For 8 crystals of space group Pm-3m, the following table gives the elastic constant C44, density of states near the Fermi level and shear modulus as calculated with PBE in VASP 6.6.1.

```
crystal   C44 (GPa)  DOS within 0.2 eV of the Fermi level (states/eV per atom)  shear modulus (GPa)
GaIn3Br3       2.16                                                       0.29                 7.52
Mg4N          52.65                                                       0.38                38.86
Ni3PbC        27.90                                                       0.77                39.35
La3InN        40.22                                                       0.52                42.34
Sc3TlB        49.47                                                       0.90                54.67
TlCo3N        81.07                                                       0.66                81.19
ScRh3B        76.07                                                       0.67                98.62
Hf3NbN4      104.34                                                       0.40               150.19
```

The elastic constant C44 and the shear modulus largely go together: a higher elastic constant C44 usually comes with a higher shear modulus. Mg4N and La3InN go against this tendency: Mg4N has the higher elastic constant C44 (52.65 GPa against 40.22 GPa), yet its shear modulus is lower (38.86 GPa against 42.34 GPa).